For this part of the report, 10 films that contain nitrogen were calculated with optB86b-vdW in VASP, and their minimum direct gap, electron affinity and ionisation energy are given in the table. The crystal structures used here had been relaxed beforehand with PBEsol.

```
crystal	crystal structure	film	minimum direct gap (eV)	electron affinity (eV)	ionisation energy (eV)
BaCSNCl(010)	P2_1/m	4.6 Å	4.13	2.431	6.6
GaAgBrN(11-20)	R3m	10.0 Å	0.71	5.645	6.4
GaN(110)	zinc blende	11.1 Å	1.58	4.418	6.0
AlGa2N3(11-20)	P3m1	9.5 Å	1.90	4.042	5.9
NaN3(100)	C2/m	17.7 Å	4.07	1.617	5.6
Ga3InN4(010)	Cm	4.9 Å	0.84	4.778	5.6
Zn7Al7P5S7N2(11-20)	–	13 Å, N at the surface	1.76	3.790	5.5
Al6AsP4N(100)	–	8 Å, N at the surface	1.62	4.081	5.4
Ga2AsN(11-20)	P3m1	7.1 Å	0.61	4.497	5.1
ScInN2(001)	I4_1/amd	9.1 Å	0.81	3.776	4.0
```

I found that a larger minimum direct gap usually went together with a smaller electron affinity. The trend was broken by Al6AsP4N(100) and ScInN2(001): although the minimum direct gap of Al6AsP4N(100) (1.62 eV) was larger than that of ScInN2(001) (0.81 eV), its electron affinity (4.081 eV) was larger than that of ScInN2(001) (3.776 eV).

BaCSNCl(010) had the largest minimum direct gap of all the crystals, 4.13 eV, whereas the minimum direct gap of Ga2AsN(11-20) was the smallest, 0.61 eV. Averaged over the 5 crystals that contain gallium, the minimum direct gap was 1.13 eV. For the other crystals it was 2.48 eV.